## Values of volume per atom and formation energy obtained for crystals that contain gallium

Using MACE 0.3.16 with MACE-MPA-0, the volume per atom and formation energy were computed for 12 crystals that contain gallium. The table below summarises the results.

```
crystal           volume per atom (Å³)  formation energy (eV/atom)
GaInSbP (P222_1)                  28.0                      -0.183
Ga2InP3 (C222_1)                  22.8                      -0.347
AlGa5As4P2 (R3)                   22.7                      -0.401
Ga3SbAs2 (P2/m)                   20.6                      -0.014
NaGaCuS3 (Imm2)                   19.1                      -0.340
Ga3SbP2 (P2/m)                    19.1                       0.016
ThGa4Co (Cmcm)                    17.9                      -0.506
MgGaAgPt (F-43m)                  16.5                      -0.354
Y3AlGaN5 (Cm)                     12.9                      -1.148
Ga2GeO5 (C2/c)                    11.4                      -1.903
YGaO3 (I4/mcm)                    11.3                      -2.739
Mg3AlGaO6 (R3m)                   11.3                      -2.586
```

The volume per atom and the formation energy generally rose together: a larger volume per atom mostly went with a higher formation energy. One exception was Ga2InP3, whose volume per atom of 22.8 Å³ was larger than the 19.1 Å³ of Ga3SbP2, while its formation energy, -0.347 eV/atom, was lower than that of Ga3SbP2, 0.016 eV/atom. Splitting the table gave a mean formation energy of -2.409 eV/atom for the 3 crystals that contain oxygen and of -0.364 eV/atom for the others. Of the crystals in the table, Ga3SbP2 had the highest formation energy, at 0.016 eV/atom, and YGaO3 the lowest, at -2.739 eV/atom.